# The mean nearest-neighbour distance and density of crystals of space group P2_1/c that contain oxygen

For this report, the mean nearest-neighbour distance and density of 12 crystals of space group P2_1/c that contain oxygen were calculated with SevenNet-l3i5 using SevenNet, and the results are collected in the following table.

| crystal | mean nearest-neighbour distance (Å) | density (g/cm³) |
|---|---|---|
| LaYAl2O6 | 1.8659 | 4.7 |
| TiTaO4 | 2.0091 | 7.0 |
| GeSe2O6 | 1.7560 | 4.3 |
| ScAl2InO6 | 1.8492 | 4.6 |
| Li2SO4 | 1.6246 | 2.1 |
| NaBO2 | 1.5965 | 2.0 |
| YNbO4 | 2.0387 | 5.0 |
| ZrHfO4 | 2.1009 | 7.1 |
| Ni3P2O8 | 1.6707 | 4.2 |
| HfSe2O6 | 1.7606 | 4.7 |
| GeSnO4 | 1.9382 | 6.9 |
| LuYAl2O6 | 1.8565 | 5.6 |

The mean nearest-neighbour distance ranges from 1.5965 Å for NaBO2, which has the smallest mean nearest-neighbour distance, up to 2.1009 Å for ZrHfO4, which has the largest mean nearest-neighbour distance. There is a tendency in the table for a larger mean nearest-neighbour distance to go together with a higher density, even if not every crystal fits it. Not all crystals fit this pattern, as the case of YNbO4 and GeSnO4 shows: the mean nearest-neighbour distance of YNbO4 is larger (2.0387 Å against 1.9382 Å), while its density is lower (5.0 g/cm³ against 6.9 g/cm³).